Below, 14 crystals of four elements are compared by their elastic constant C13, Young's modulus, maximum zone-centre phonon frequency without LO shift and minimum optical phonon frequency, each calculated with PET-MAD-S 1.6 as implemented in UPET 0.3.1.

| crystal | C13 (GPa) | Young's modulus (GPa) | max. phonon at Γ, no LO shift (cm⁻¹) | min. optical phonon at Γ (cm⁻¹) |
|---|---|---|---|---|
| CsTiTlBr6 (P3m1) | 2.4 | 12.12 | 248 | 20 |
| Rb2CdPbBr6 (P4/mmm) | 8.1 | 25.31 | 172 | -39 |
| LaCuNCl (R3m) | 44.1 | 32.44 | 672 | 92 |
| Mg2Cd2HgS5 (R3m) | 41.3 | 45.21 | 378 | 24 |
| Rb2CdPbF6 (P4/mmm) | 22.2 | 48.05 | 434 | -104 |
| Rb2CuBiF6 (P4/mmm) | 22.7 | 49.75 | 380 | -40 |
| Zn2Cd3HgS6 (P3m1) | 46.7 | 50.09 | 337 | 22 |
| ZnSnSeS (P4/mmm) | 33.0 | 76.36 | 125 | -121 |
| GaIn2B3Sb6 (P3m1) | 41.7 | 78.36 | 560 | 25 |
| LuAlGa2S6 (R3) | 55.7 | 83.32 | 367 | 71 |
| TiNbAlC (R3m) | 95.4 | 248.16 | 658 | 195 |
| V3W2MoSi3 (I4mm) | 136.1 | 257.25 | 378 | 73 |
| TaNb2Si3C6 (P3m1) | 115.7 | 289.51 | 858 | 72 |
| Ti4MoC2N3 (R3m) | 175.8 | 362.12 | 646 | 82 |

Broadly, crystals with a higher Young's modulus also tend to have a higher elastic constant C13. Rb2CuBiF6 does not fit this tendency: its Young's modulus is higher than that of LaCuNCl (49.75 GPa against 32.44 GPa), yet its elastic constant C13 is lower (22.7 GPa against 44.1 GPa). GaIn2B3Sb6 and Zn2Cd3HgS6 also go against the tendency. With 78.36 GPa, GaIn2B3Sb6 has the higher Young's modulus of the two (Zn2Cd3HgS6: 50.09 GPa), but its elastic constant C13 of 41.7 GPa is lower than the 46.7 GPa found for Zn2Cd3HgS6. Splitting the table helps here: the 3 crystals that contain carbon average 129.0 GPa in elastic constant C13, the remaining ones 41.3 GPa. The phonon frequencies below follow the usual convention, with imaginary frequencies written as negative numbers. A structure with such a value is not stable in the form shown.